# Table of mean nearest-neighbour distance, bulk modulus, effective hole mass and Young's modulus for crystals that contain gallium

What follows is a table of mean nearest-neighbour distance, bulk modulus, effective hole mass and Young's modulus for 9 crystals that contain gallium, computed with the unnamed code at the PBE level.

| crystal | structure | mean nearest-neighbour distance (Å) | bulk modulus (GPa) | hole mass (mₑ) | Young's modulus (GPa) |
|---|---|---|---|---|---|
| AlGaAg2Se4 | I-4 | 2.4923 | 51.53 | 0.2 | 47.98 |
| GaCuSeS | P-4 | 2.3556 | 67.11 | 0.2 | 82.80 |
| Al5GaAs3P3 | P31m | 2.4125 | 73.24 | 0.3 | 106.49 |
| Al2Ga2InP5 | Imm2 | 2.4064 | 75.21 | 0.3 | 110.99 |
| GaP | zinc blende | 2.3842 | 76.77 | 0.2 | 125.77 |
| ScGa3In2N6 | Cm | 2.0249 | 145.04 | 0.5 | 169.88 |
| LuAlGa2O6 | R3 | 1.9517 | 172.17 | 2.6 | 201.61 |
| ScAl3Ga2N6 | P3m1 | 1.9338 | 173.58 | 0.7 | 225.36 |
| ScAl3Ga2N6 | C2/m | 2.0518 | 223.64 | 0.5 | 377.35 |

Every crystal holds the same rank by Young's modulus as it does by bulk modulus. Of all entries, ScAl3Ga2N6 (C2/m) has the highest bulk modulus, at 223.64 GPa, while AlGaAg2Se4 has the lowest bulk modulus, at 51.53 GPa.